### Effective electron mass, density and minimum direct gap in a set of crystals that contain tellurium

The table below lists the effective electron mass, density and minimum direct gap of 10 crystals that contain tellurium, all of which were calculated with PBE+D4 in CP2K.

| crystal | structure | electron mass (mₑ) | density (g/cm³) | minimum direct gap (eV) |
|---|---|---|---|---|
| Li2Te | antifluorite | 0.35 | 3.538 | 3.3 |
| Al4TeSeS2 | R3m | 0.41 | 3.268 | 1.1 |
| Sb4TeSeS2I4 | Pm | 0.31 | 5.606 | 1.1 |
| MgZn3CdTe5 | R3m | 0.09 | 5.269 | 0.9 |
| Na4SrTe2F2 | P4/mmm | 0.38 | 2.802 | 0.7 |
| CdTe | wurtzite | 0.06 | 5.710 | 0.7 |
| ZnCdTeSe | Pmm2 | 0.07 | 5.556 | 0.6 |
| Zn3CdHgTe5 | Cm | 0.05 | 6.144 | 0.5 |
| ZnCd3Te2Se2 | Pm | 0.06 | 5.602 | 0.4 |
| Ga4TeSeS2 | R3m | 0.13 | 4.761 | 0.3 |

The density and the effective electron mass appear to be inversely linked, since a higher density generally comes with a smaller effective electron mass in this set. An example that breaks the trend is Sb4TeSeS2I4, whose density of 5.606 g/cm³ is higher than the 5.269 g/cm³ of MgZn3CdTe5, but whose effective electron mass of 0.31 mₑ is larger than the 0.09 mₑ of MgZn3CdTe5. The effective electron mass ranges from 0.05 mₑ for Zn3CdHgTe5, which has the smallest effective electron mass, up to 0.41 mₑ for Al4TeSeS2, which has the largest effective electron mass. Among the 5 crystals that contain cadmium, the effective electron mass averages 0.07 mₑ, whereas the other crystals average 0.32 mₑ. The crystals Sb4TeSeS2I4 and CdTe show that a similar density does not mean a similar effective electron mass, since their density values are 5.606 g/cm³ and 5.710 g/cm³ but their effective electron mass values are 0.31 mₑ and 0.06 mₑ.